**Crystals with the zinc-blende structure: elastic constant C11 and lattice parameter a**

The following table gives elastic constant C11 and lattice parameter a for each of 9 crystals with the zinc-blende structure, as calculated at the PET-MAD-S 1.6 level in UPET 0.3.1.

| crystal | C11 (GPa) | a (Å) |
|---|---|---|
| AgBr | 30 | 6.249 |
| HgS | 61 | 5.937 |
| AgS | 72 | 5.647 |
| MgS | 73 | 5.663 |
| PtGe | 126 | 5.567 |
| BeSe | 129 | 5.164 |
| ZnO | 171 | 4.552 |
| HfC | 190 | 5.024 |
| NbC | 277 | 4.834 |

The elastic constant C11 and the lattice parameter a tend to move in opposite directions: a higher elastic constant C11 usually comes with a smaller lattice parameter a. An exception is found in MgS and AgS. The elastic constant C11 is 73 GPa for MgS and 72 GPa for AgS, so MgS has the higher elastic constant C11, while its lattice parameter a, 5.663 Å, is larger than that of AgS, 5.647 Å. The 3 crystals that contain sulfur have a mean elastic constant C11 of 69 GPa, the others one of 154 GPa. Of all entries, AgBr shows the lowest elastic constant C11, 30 GPa, and NbC the highest, 277 GPa.